Calculated work function, surface energy and mean nearest-neighbour distance of films with (110) faces that contain silicon

Calculated values of the work function, surface energy and mean nearest-neighbour distance are presented for 10 films with (110) faces that contain silicon. The calculations were carried out with VASP at the PBEsol level.

| crystal | crystal structure | film | work function (eV) | surface energy (J/m²) | mean nearest-neighbour distance (Å) |
|---|---|---|---|---|---|
| CrCo2Si(110) | Heusler | 3.9 Å | 4.7 | 2.4 | 2.3335 |
| ZrSi(110) | Cmcm | 10.5 Å | 2.8 | 2.6 | 2.5557 |
| Ru2SiGe(110) | P4/mmm | 8.3 Å | 4.9 | 1.7 | 2.4977 |
| WSiGe(110) | I4mm | 9.2 Å | 4.4 | 2.2 | 2.5444 |
| VRuSi(110) | half-Heusler | 10.0 Å | 4.2 | 2.1 | 2.3865 |
| TiNiSi(110) | half-Heusler | 9.8 Å | 4.1 | 2.6 | 2.3280 |
| BeCo2Si(110) | Heusler | 7.5 Å | 5.2 | 2.7 | 2.2667 |
| CsLaSi4(110) | C222_1 | 6.7 Å | 2.3 | 0.2 | 2.6917 |
| CoSi(110) | CsCl type | 9.7 Å | 4.9 | 1.1 | 2.3239 |
| NiSi2(110) | fluorite | 5.7 Å | 5.1 | 1.5 | 2.3158 |

In broad terms, the work function tends to be smaller where the mean nearest-neighbour distance is larger. Comparing Ru2SiGe(110) with TiNiSi(110) illustrates a departure from the trend. With a mean nearest-neighbour distance of 2.4977 Å against 2.3280 Å, Ru2SiGe(110) might be expected to follow the pattern, yet its work function of 4.9 eV is larger than the 4.1 eV found for TiNiSi(110).